Results for crystals that contain molybdenum: density and mean nearest-neighbour distance

We calculated density and mean nearest-neighbour distance for 6 crystals that contain molybdenum with AM05 in SIESTA, and the results are collected in the table below.

\begin{tabular}{lrrr}
\hline
crystal & structure & density (g/cm³) & mean nearest-neighbour distance (Å) \\
\hline
Cr2MoO9 & P4/mmm & 3.87 & 1.81 \\
BaMoO3 & cubic perovskite & 7.17 & 2.18 \\
Ti2CuMo & Heusler & 7.30 & 2.66 \\
TiCo4Mo & F-43m & 9.06 & 2.43 \\
HfW2MoO8 & P2/m & 9.31 & 1.98 \\
ZrWMo2N4 & P2/m & 10.52 & 2.17 \\
\hline
\end{tabular}

The highest density in the table belongs to ZrWMo2N4, at 10.52 g/cm³, and the lowest to Cr2MoO9, at 3.87 g/cm³. There is no obvious pattern connecting mean nearest-neighbour distance with density in the table. Crystals that contain oxygen (3 of them) average 6.78 g/cm³ in density, compared with 8.96 g/cm³ for the remainder. Look at BaMoO3 and ZrWMo2N4: with mean nearest-neighbour distance at 2.18 Å and 2.17 Å they are close, yet the density is 7.17 g/cm³ for one and 10.52 g/cm³ for the other.